## A table of mean nearest-neighbour distance, formation energy and density for crystals of space group Cmc2_1 that contain antimony

Below are the mean nearest-neighbour distance, formation energy and density of 9 crystals of space group Cmc2_1 that contain antimony. They come from PBEsol calculations in VASP. Unlike the other columns, the mean atomic mass needs no calculation. The formula gives it.

```
crystal     mean nearest-neighbour distance (Å)  formation energy (eV/atom)  density (g/cm³)  mean atomic mass (u)
BaPb2Sb2                                 3.0936                       −0.38              7.6                   159
Si2Sb2O                                  2.0488                       −0.48              4.5                    63
BaSr2Sb2                                 3.3034                       −1.00              4.8                   111
Al3Sb2P                                  2.4724                       −0.24              3.8                    59
BaCd2Sb2                                 2.9929                       −0.45              6.6                   121
BaCa2Sb2                                 3.1860                       −1.04              4.4                    92
Ba2InSbSe5                               2.7745                       −1.19              5.7                   101
In3SbAs2                                 2.6690                       −0.14              5.6                   103
NbSbO5                                   1.9481                       −2.00              4.9                    42
```

- The density largely follows the mean atomic mass. Crystals with a higher mean atomic mass mostly show a higher density.
- BaCa2Sb2 and NbSbO5 go against this trend. The mean atomic mass of BaCa2Sb2 is higher (92 u against 42 u). Yet its density is lower: 4.4 g/cm³ against 4.9 g/cm³.
- BaCa2Sb2 is less dense than NbSbO5 despite its heavier atoms. The reason is the room they take up: the volume per atom is 35.08 Å³, against 14.17 Å³ for NbSbO5.
- For the 5 crystals that contain barium, the density averages 5.8 g/cm³. The remaining crystals average 4.7 g/cm³.
- The density is highest for BaPb2Sb2, at 7.6 g/cm³, and lowest for Al3Sb2P, at 3.8 g/cm³.